## Change in volume per atom and distance to the site's neighbours for a set of point defects in crystals that contain potassium

For 6 point defects in crystals that contain potassium, the table gives the change in volume per atom and distance to the site's neighbours as obtained from SevenNet-0+D3(BJ) calculations carried out with SevenNet.

| crystal | crystal structure | defect | change in volume (%) | mean distance to neighbours (Å) |
|---|---|---|---|---|
| K2BaMgP2O8 | P-3m1 | Bi-doped, cell of 42 atoms | 5.1 | 1.9946 |
| K4BrCl3 | R-3m | S-doped, cell of 32 atoms | 0.1 | 3.1439 |
| K2TaNbO6 | R3m | Hf-doped, cell of 40 atoms | 1.1 | 2.0823 |
| K3SbO4 | P2/c | Ba-doped, cell of 32 atoms | 2.2 | 2.6738 |
| K2Al2Sb2O7 | P-3m1 | Sn-doped, cell of 26 atoms | 1.2 | 1.9938 |
| KBe2BO3F2 | R32 | Cl-doped, cell of 36 atoms | 5.6 | 1.9831 |

The largest distance to the site's neighbours in the table belongs to S-doped K4BrCl3 (3.1439 Å), the smallest to Cl-doped KBe2BO3F2 (1.9831 Å). Crystals with a larger distance to the site's neighbours tend to have a smaller change in volume per atom, although the trend is not without exceptions. Bi-doped K2BaMgP2O8 and Sn-doped K2Al2Sb2O7 show that the rule can fail. The distance to the site's neighbours is larger for Bi-doped K2BaMgP2O8 (1.9946 Å) than for Sn-doped K2Al2Sb2O7 (1.9938 Å), whereas the change in volume per atom is larger for Bi-doped K2BaMgP2O8 (5.1 %) than for Sn-doped K2Al2Sb2O7 (1.2 %).